The table lists the shear modulus, elastic constant C11 and elastic constant C44 of 9 crystals that contain oxygen, calculated with SevenNet-0+D3(BJ) in SevenNet.

| crystal | shear modulus (GPa) | C11 (GPa) | C44 (GPa) |
|---|---|---|---|
| ZrAl2PbO6 (P4/mmm) | 104 | 332 | 107 |
| Mg2HfSiO6 (R3) | 87 | 335 | 78 |
| Lu2AlGaO6 (R3) | 81 | 322 | 80 |
| Ba2TiPbO6 (Fm-3m) | 74 | 217 | 75 |
| VCr2AlO6 (R3) | 60 | 289 | 63 |
| KLiBi2O6 (R3) | 47 | 146 | 53 |
| Zn4SiSnO8 (F-43m) | 43 | 203 | 59 |
| LiInO2 (P4/nmm) | 36 | 154 | 24 |
| ZnSnO2 (I4mm) | 16 | 105 | 10 |

Of all entries, ZrAl2PbO6 has the highest elastic constant C44, at 107 GPa, and ZnSnO2 the lowest, at 10 GPa. Crystals with a higher shear modulus tend to have a higher elastic constant C44 as well. One deviation is found for Mg2HfSiO6 and Lu2AlGaO6. The shear modulus is 87 GPa for Mg2HfSiO6 and 81 GPa for Lu2AlGaO6, while the elastic constant C44 is 78 GPa and 80 GPa, so the elastic constant C44 of Mg2HfSiO6 is lower despite its higher shear modulus.